Crystals of space group R-3m that contain selenium compared by elastic constant C13 and bulk modulus

For 13 crystals of space group R-3m that contain selenium, the elastic constant C13 and bulk modulus below were calculated with MACE-MPA-0 in MACE. Unlike the other columns, the mean atomic mass comes from the formula, not from the calculations.

| crystal | C13 (GPa) | mean atomic mass (u) | bulk modulus (GPa) |
|---|---|---|---|
| Li2Pd3Se8S | 28.0 | 71 | 41.0 |
| ZnNiSe2 | 64.7 | 71 | 84.5 |
| Cd7Se5S2 | 44.1 | 89 | 60.8 |
| Hg2SeS | 47.1 | 128 | 59.9 |
| CsTe2Se6 | 17.4 | 96 | 18.4 |
| Sn2SeO3 | 50.0 | 61 | 76.7 |
| MgPbSe2 | 36.8 | 97 | 51.9 |
| MgPb6Se7 | 36.2 | 130 | 45.9 |
| HfSn3Se8 | 13.7 | 97 | 28.4 |
| ZnPbSe2 | 43.7 | 108 | 57.4 |
| Sn2SeS | 44.3 | 87 | 51.3 |
| K4TeSe | 8.3 | 60 | 11.6 |
| Y2SeC | 56.2 | 67 | 100.5 |

Crystals with a higher elastic constant C13 mostly have a higher bulk modulus. Sn2SeS breaks this tendency: its elastic constant C13 is higher than that of ZnPbSe2 (44.3 GPa against 43.7 GPa), yet its bulk modulus is lower (51.3 GPa against 57.4 GPa). At 100.5 GPa, the bulk modulus of Y2SeC is the highest. At 11.6 GPa, that of K4TeSe is the lowest.